Computed lattice parameter a and minimum optical phonon frequency for crystals of space group P4mm that contain nitrogen

The table below lists the lattice parameter a and minimum optical phonon frequency of 8 crystals of space group P4mm that contain nitrogen, as calculated with SevenNet-l3i5 in SevenNet.

\begin{tabular}{lrr}
\hline
crystal & a (Å) & min. optical phonon at Γ (cm⁻¹) \\
\hline
Ti3SiCN3 & 3.0079 & -308.9 \\
Ba2VAsN4 & 4.0215 & -263.5 \\
ZrTiMo2N4 & 3.0978 & -133.9 \\
NbCr2MoN2 & 3.0226 & 49.5 \\
CaTaNO2 & 3.8981 & 82.3 \\
SrTaNO2 & 4.0170 & 94.4 \\
Hf3Ti5N8 & 4.3760 & 106.9 \\
BaTaNO2 & 4.1055 & 118.9 \\
\hline
\end{tabular}

A higher minimum optical phonon frequency is, for the most part, accompanied by a larger lattice parameter a. This does not hold for NbCr2MoN2 and Ba2VAsN4. The minimum optical phonon frequency is 49.5 cm⁻¹ for NbCr2MoN2 and -263.5 cm⁻¹ for Ba2VAsN4, while the lattice parameter a is 3.0226 Å and 4.0215 Å, so the lattice parameter a of NbCr2MoN2 is smaller.

The lattice parameter a ranges from 3.0079 Å for Ti3SiCN3 to 4.3760 Å for Hf3Ti5N8. For the series CaTaNO2 3.8981 Å, SrTaNO2 4.0170 Å, BaTaNO2 4.1055 Å, which changes one element down a group, the lattice parameter a grows at each step without interruption. Taking separately the 3 crystals that contain tantalum, one obtains a mean lattice parameter a of 4.0069 Å. The other crystals give a mean of 3.5052 Å.

In the phonon table, negative frequencies denote imaginary modes, which indicate that the structure is not stable in this form.